### Surface energy, band gap and electron affinity of films with (100) faces that contain selenium

Calculations with PBE in GPAW 26.7.0 gave the surface energy, band gap and electron affinity of 16 films with (100) faces that contain selenium, which are collected in the table.

| crystal | crystal structure | film | surface energy (J/m²) | band gap (eV) | electron affinity (eV) |
|---|---|---|---|---|---|
| Cs2Se3(100) | Cmc2_1 | 12.2 Å | 0.15 | 0.903 | 3.5 |
| Zn2CdSeS2(100) | Imm2 | 4.0 Å | 0.26 | 2.293 | 3.5 |
| Zn4CdSe4S(100) | Imm2 | 4.1 Å | 0.25 | 2.314 | 3.6 |
| SnPbSe2(100) | P4/nmm | 8.7 Å | 0.20 | 0.831 | 3.6 |
| GaInTeSe(100) | C2 | 4.2 Å | 0.12 | 1.298 | 4.0 |
| In2Se3(100) | Imm2 | 4.2 Å | 0.25 | 1.760 | 4.1 |
| ScSnSe2I(100) | I-4m2 | 4.5 Å | 0.17 | 1.647 | 4.1 |
| Cd3TeSeS(100) | Imm2 | 6.6 Å | 0.28 | 1.213 | 4.2 |
| Ga2SeS2(100) | Imm2 | 5.6 Å | 0.36 | 1.711 | 4.2 |
| Pd2TeSe3(100) | P2_1 | 6.1 Å | 0.20 | 0.750 | 4.3 |
| BiSbSe3(100) | Pnma | 11.6 Å | 0.04 | 0.959 | 4.4 |
| ZnHg2Te2Se(100) | I-4m2 | 9.0 Å | 0.15 | 0.717 | 4.4 |
| Bi2Se3(100) | Pnma | 5.8 Å | 0.05 | 1.018 | 4.5 |
| TeSe(100) | C2 | 11.0 Å | 0.35 | 0.715 | 4.7 |
| Te5Se(100) | C2 | 5.8 Å | 0.34 | 0.232 | 5.3 |
| In4SeS5(100) | C2 | 14.6 Å | 0.33 | 0.512 | 5.5 |

The surface energy ranges from 0.04 J/m² for BiSbSe3(100) to 0.36 J/m² for Ga2SeS2(100). Within this set, the surface energy gives no clear indication of the electron affinity. Averaged over the 5 crystals that contain sulfur, the surface energy is 0.30 J/m², against 0.18 J/m² for the remaining crystals.